I calculated the mean nearest-neighbour distance and Young's modulus of 9 crystals of space group I-4m2 with PET-OMAD-S+D3(BJ), using UPET, and collect the results in the table below.

| crystal | mean nearest-neighbour distance (Å) | Young's modulus (GPa) |
|---|---|---|
| AlGa2N3 | 1.9102 | 264 |
| AlGa2P3 | 2.3371 | 112 |
| AlGa2As3 | 2.4298 | 94 |
| Al2InSbAs2 | 2.5152 | 75 |
| Ga4InSb3As2 | 2.5412 | 66 |
| In5SbAs2P2 | 2.5903 | 65 |
| AlGa2Sb3 | 2.6193 | 70 |
| Mg5Te3Se2 | 2.6365 | 30 |
| Mg3ZnCd4Te8 | 2.7098 | 34 |

The Young's modulus and the mean nearest-neighbour distance broadly run against each other in this table. A higher Young's modulus usually comes with a smaller mean nearest-neighbour distance. I find a departure from this tendency in AlGa2Sb3 and Ga4InSb3As2. The Young's modulus is 70 GPa for AlGa2Sb3 and 66 GPa for Ga4InSb3As2, so it is higher for AlGa2Sb3, yet the mean nearest-neighbour distance of AlGa2Sb3, 2.6193 Å, is larger than the 2.5412 Å of Ga4InSb3As2. The calculated Young's modulus is lowest for Mg5Te3Se2, with 30 GPa, and highest for AlGa2N3, with 264 GPa. Averaged over the 5 crystals that contain aluminium, the Young's modulus is 123 GPa. For the other crystals the mean is 49 GPa.